Crystals that contain magnesium, computed band gaps

For 8 crystals that contain magnesium, the band gaps were calculated in VASP with PBE0. The results are tabulated here. The structures used here were first relaxed with r2SCAN. The mean atomic mass requires no calculation beyond the formula.

| crystal | structure | mean atomic mass (u) | band gap (eV) |
|---|---|---|---|
| CsMgBi | P4/nmm | 122.1 | 1.652 |
| MgHgSe2 | R3m | 95.7 | 1.759 |
| MgCdGe2As4 | I-4 | 72.7 | 1.689 |
| Mg2BeCd2HgS6 | Pm | 56.3 | 3.384 |
| MgSe | rock salt | 51.6 | 3.363 |
| Mg3As2 | Pn-3m | 44.6 | 2.168 |
| MgSnO3 | P4mm | 38.2 | 3.545 |
| MgZnO2 | Pm | 30.4 | 4.073 |

In most cases, the mean atomic mass is lower where the band gap is larger. Compare Mg2BeCd2HgS6 and Mg3As2: band gap 3.384 eV against 2.168 eV, mean atomic mass 56.3 u against 44.6 u. Despite the larger band gap, Mg2BeCd2HgS6 has the higher mean atomic mass.